# Table of point defects in crystals that contain sulfur with distance to the site's neighbours, maximum atomic spin moment and gap between filled and empty levels

We calculate distance to the site's neighbours, maximum atomic spin moment and gap between filled and empty levels for 6 point defects in crystals that contain sulfur with PBE, running GPAW 26.7.0, and list the results below.

| crystal | crystal structure | defect | mean distance to neighbours (Å) | max. spin moment of an atom (μB) | gap between filled and empty levels (eV) |
|---|---|---|---|---|---|
| Na5AuSO2 | P4/mmm | Pb-doped, cell of 36 atoms | 2.2344 | 0.117 | 0.396 |
| Ga2NiS4 | – | Sn-doped, sheet, cell of 28 atoms | 2.5462 | 1.276 | 0.000 |
| K2S | antifluorite | As-doped, cell of 24 atoms | 3.3566 | 0.264 | 0.000 |
| SnBiSbS4 | – | As-doped, sheet, cell of 28 atoms | 2.9091 | 0.084 | 0.000 |
| MoSeS | – | Ta-doped, sheet, cell of 36 atoms | 2.5221 | 0.092 | 0.016 |
| Li4SeS | R-3m | 14.3% As | 2.6169 | 0.239 | 0.358 |

The gap between filled and empty levels and the distance to the site's neighbours tend to move in opposite directions: a larger gap between filled and empty levels usually comes with a smaller distance to the site's neighbours. Compare Li4SeS with 14.3% As with Sn-doped Ga2NiS4: the gap between filled and empty levels of Li4SeS with 14.3% As is larger (0.358 eV against 0.000 eV), and still its distance to the site's neighbours is larger, at 2.6169 Å against 2.5462 Å.